Density of states near the Fermi level, net spin moment per atom and degree of spin polarisation near the Fermi level of crystals of space group C2/m

Below, 8 crystals of space group C2/m are compared by their density of states near the Fermi level, net spin moment per atom and degree of spin polarisation near the Fermi level. Every entry is a calculated result, obtained with LDA (VWN) in FLEUR. Before these calculations, all structures were relaxed with PBE.

| crystal | DOS within 0.2 eV of the Fermi level (states/eV per atom) | net moment per atom (μB) | degree of spin polarisation (%) |
|---|---|---|---|
| Sr2ZrRuO6 | 0.303 | 0.199 | 81.11 |
| Co6Pd | 1.153 | 1.468 | 72.97 |
| ZrRuPb2O6 | 0.343 | 0.198 | 71.67 |
| Fe2CoNi4Pd | 0.807 | 1.272 | 59.83 |
| MnFe2Co | 1.214 | 1.972 | 33.42 |
| FeRuBi2O6 | 0.696 | 0.453 | 33.27 |
| FeRuSb2O6 | 0.765 | 0.420 | 30.72 |
| Fe7Ni | 1.034 | 2.162 | 0.49 |

Where the net spin moment per atom is larger, the density of states near the Fermi level is mostly higher too. Sr2ZrRuO6 and ZrRuPb2O6 run against this tendency. Sr2ZrRuO6 has the larger net spin moment per atom (0.199 μB against 0.198 μB), yet its density of states near the Fermi level is lower (0.303 states/eV per atom against 0.343 states/eV per atom).